## Calculated degrees of spin polarisation near the Fermi level for crystals that contain ruthenium

I calculated the degrees of spin polarisation near the Fermi level of 11 crystals that contain ruthenium with SCAN, using VASP 6.6.1, and collected the results in the following table. The crystal structures used here had been relaxed beforehand with PBEsol. The mean atomic mass in the table was not a result of the calculations but followed directly from the formula of each crystal.

<table>
<tr><th>crystal</th><th>structure</th><th>degree of spin polarisation (%)</th><th>mean atomic mass (u)</th></tr>
<tr><td>CoRu</td><td>R-3m</td><td>6.0</td><td>80.0</td></tr>
<tr><td>CoRu3</td><td>P-6m2</td><td>17.1</td><td>90.5</td></tr>
<tr><td>Fe2PtRu</td><td>P4/mmm</td><td>20.6</td><td>102.0</td></tr>
<tr><td>Zr2VRu3Si3</td><td>Amm2</td><td>22.7</td><td>69.0</td></tr>
<tr><td>Fe2NiRu</td><td>P2/m</td><td>23.6</td><td>67.9</td></tr>
<tr><td>AgRu3Si2</td><td>P6/mmm</td><td>27.7</td><td>77.9</td></tr>
<tr><td>Ru3Sn2</td><td>R-3m</td><td>30.1</td><td>108.1</td></tr>
<tr><td>CoRu3Si2Ge2</td><td>Pm</td><td>34.2</td><td>70.4</td></tr>
<tr><td>Ba2RuPbO6</td><td>P4/mmm</td><td>41.5</td><td>67.9</td></tr>
<tr><td>SrRu2PbO6</td><td>Fm-3m</td><td>89.5</td><td>59.3</td></tr>
<tr><td>Sr2ZrRuO6</td><td>I4/m</td><td>100.0</td><td>46.4</td></tr>
</table>

- Crystals with a higher mean atomic mass tended to have a lower degree of spin polarisation near the Fermi level.
- An exception to this was Ru3Sn2: its mean atomic mass (108.1 u) was higher than that of CoRu (80.0 u), but its degree of spin polarisation near the Fermi level (30.1 %) was higher than that of CoRu (6.0 %).
- Averaged over the 3 crystals that contain oxygen, the degree of spin polarisation near the Fermi level was 77.0 %. For the other crystals it was 22.8 %.
- Sr2ZrRuO6 came out with the highest degree of spin polarisation near the Fermi level, 100.0 %, and CoRu with the lowest degree of spin polarisation near the Fermi level, 6.0 %.